This table gives the minimum direct gap, formation energy and mean nearest-neighbour distance of 14 crystals of space group R-3m. Every value was computed with PBE using ABINIT 10.8.3.

| crystal | minimum direct gap (eV) | formation energy (eV/atom) | mean nearest-neighbour distance (Å) |
|---|---|---|---|
| B6Sb | 2.3 | 0.03 | 1.818 |
| SiGe | 0.8 | 0.02 | 2.393 |
| InAlN2 | 2.1 | -0.31 | 2.158 |
| MgCN2 | 4.7 | -0.65 | 1.479 |
| LiSbO2 | 1.2 | -1.20 | 2.343 |
| LiBiO2 | 1.5 | -1.27 | 2.392 |
| BaMgS2 | 2.5 | -1.63 | 2.845 |
| KLi6BiO6 | 1.4 | -1.67 | 2.061 |
| SrMgS2 | 3.0 | -1.74 | 2.768 |
| MgZnO2 | 2.8 | -1.97 | 2.134 |
| Cs2Sc2SO3 | 3.0 | -2.43 | 2.460 |
| KYO2 | 4.1 | -2.74 | 2.443 |
| NaYO2 | 4.2 | -2.77 | 2.365 |
| LiScF4 | 5.9 | -3.48 | 2.120 |

Formation energy and minimum direct gap tend to move in opposite directions here: where the formation energy is higher, the minimum direct gap is usually smaller. MgCN2 and MgZnO2 run against this tendency: MgCN2 has the higher formation energy of the two (-0.65 eV/atom against -1.97 eV/atom), yet its minimum direct gap is larger (4.7 eV against 2.8 eV). At 5.9 eV, the minimum direct gap of LiScF4 is the largest listed. SiGe sits at the other end with 0.8 eV.